Results: maximum zone-centre phonon frequency without LO shift and formation energy for crystals of three elements

Below are the maximum zone-centre phonon frequency without LO shift and formation energy for 12 crystals of three elements. All values are my own calculations, done with HSE06 in the unnamed code.

| crystal | max. phonon at Γ, no LO shift (cm⁻¹) | formation energy (eV/atom) |
|---|---|---|
| CdPbS2 (P4/mmm) | 171.9 | −0.529 |
| CsSrBr3 (Pnma) | 175.6 | −2.237 |
| Ta2CuRu (Cmmm) | 221.4 | −0.139 |
| PtSiGe (half-Heusler) | 249.1 | −0.014 |
| TaNb2W5 (I4/mmm) | 267.5 | −0.065 |
| AlCu2Mo (P4/mmm) | 301.7 | 0.035 |
| Ti2InW (P4/mmm) | 306.3 | −0.208 |
| AlAuTe2 (I-42d) | 315.7 | −0.406 |
| Ta2Al3Rh (P6_3/mmc) | 534.4 | −0.683 |
| GaIn4N5 (R-3m) | 603.8 | 0.248 |
| NiCuO2 (R-3m) | 670.1 | −0.859 |
| TiTa2N (P4/nmm) | 677.5 | −0.848 |

GaIn4N5 has the highest formation energy in the table, 0.248 eV/atom, and CsSrBr3 has the lowest formation energy, −2.237 eV/atom. I see no clear relation between maximum zone-centre phonon frequency without LO shift and formation energy in this table.